**Change in volume per atom and distance to the site's neighbours of point defects in crystals that contain niobium**

The table lists the change in volume per atom and distance to the site's neighbours of 15 point defects in crystals that contain niobium, calculated with MACE-MPA-0 in MACE.

<table>
<tr><th>crystal</th><th>crystal structure</th><th>defect</th><th>change in volume (%)</th><th>mean distance to neighbours (Å)</th></tr>
<tr><td>ScNb2VB4</td><td>Amm2</td><td>Cr-doped, cell of 32 atoms</td><td>−0.32</td><td>2.3041</td></tr>
<tr><td>ScNbPb2O6</td><td>Amm2</td><td>8.33% N</td><td>−0.12</td><td>2.1860</td></tr>
<tr><td>Hf3TaNb2N6</td><td>P3m1</td><td>Zr-doped, cell of 48 atoms</td><td>0.13</td><td>2.2738</td></tr>
<tr><td>TaNbN2</td><td>Imm2</td><td>O-doped, cell of 32 atoms</td><td>0.24</td><td>2.2603</td></tr>
<tr><td>Nb4AlRuC2</td><td>P-3m1</td><td>25% B</td><td>0.66</td><td>2.2419</td></tr>
<tr><td>NbReSi</td><td>P-62m</td><td>11.1% Hf</td><td>0.69</td><td>2.8288</td></tr>
<tr><td>Nb2Ni</td><td>I4/mcm</td><td>Zr-doped, cell of 24 atoms</td><td>0.78</td><td>3.0467</td></tr>
<tr><td>TaNbC2</td><td>P-3m1</td><td>16.7% Zr</td><td>1.20</td><td>2.3214</td></tr>
<tr><td>NbMoAs2</td><td>P-3m1</td><td>Sn-doped, cell of 32 atoms</td><td>1.23</td><td>2.7292</td></tr>
<tr><td>Ta5NbN6</td><td>P-62m</td><td>16.7% C</td><td>1.53</td><td>2.1458</td></tr>
<tr><td>Ti3Nb3Al2C4</td><td>P3m1</td><td>16.7% Sc</td><td>1.55</td><td>2.1856</td></tr>
<tr><td>NaLiNb2O6</td><td>R3</td><td>Sn-doped, cell of 40 atoms</td><td>1.75</td><td>2.0402</td></tr>
<tr><td>Ta3NbO10</td><td>Pm</td><td>10% F</td><td>1.82</td><td>2.1282</td></tr>
<tr><td>TiTa3NbC5</td><td>R3m</td><td>11.1% Pb</td><td>2.48</td><td>2.3530</td></tr>
<tr><td>NbO</td><td>Pm-3m</td><td>8.33% Sb</td><td>3.48</td><td>2.2982</td></tr>
</table>

Sorting by the change in volume per atom leaves the distance to the site's neighbours without any clear pattern. The change in volume per atom ranges from −0.32 % for Cr-doped ScNb2VB4 to 3.48 % for NbO with 8.33% Sb.